The following table gives calculated values for 10 point defects in crystals that contain germanium: the maximum atomic spin moment and density of states near the Fermi level, obtained with r2SCAN in VASP.

| crystal | crystal structure | defect | max. spin moment of an atom (μB) | DOS within 0.4 eV of the Fermi level (states/eV per atom) |
|---|---|---|---|---|
| LaCrGe3 | P6_3/mmc | 25% Mn | 3.42 | 0.4 |
| Co4SiGe | Pmc2_1 | Ge-on-Co antisite (next to 8 Co, 2 Ge and 3 Si), cell of 24 atoms | 1.41 | 0.6 |
| TiFe6Ge6 | P6/mmm | 16.7% Si | 2.42 | 0.5 |
| MnAlGe | P4/nmm | Al-on-Ge antisite, cell of 24 atoms | 2.50 | 0.3 |
| Co9Ge4B2 | I-42m | O interstitial, cell of 31 atoms | 1.29 | 0.5 |
| WMoSi2Ge2 | Amm2 | Mn-doped, cell of 36 atoms | 2.06 | 0.2 |
| FeGe2 | I4/mcm | Mn-doped, cell of 24 atoms | 2.49 | 0.4 |
| Fe2CoGe | F-43m | Mn-doped, cell of 32 atoms | 3.00 | 0.6 |
| HfTiSi2Ge2 | F222 | Mn-doped, cell of 36 atoms | 3.29 | 0.3 |
| Mn6ZnGeN2 | P4/mmm | Zn-on-Ge antisite, cell of 40 atoms | 3.50 | 0.5 |

The largest maximum atomic spin moment belongs to the Zn-on-Ge antisite in Mn6ZnGeN2, at 3.50 μB. The smallest maximum atomic spin moment belongs to the O interstitial in Co9Ge4B2, at 1.29 μB. Comparing the density of states near the Fermi level with the maximum atomic spin moment, no clear pattern appears in these data.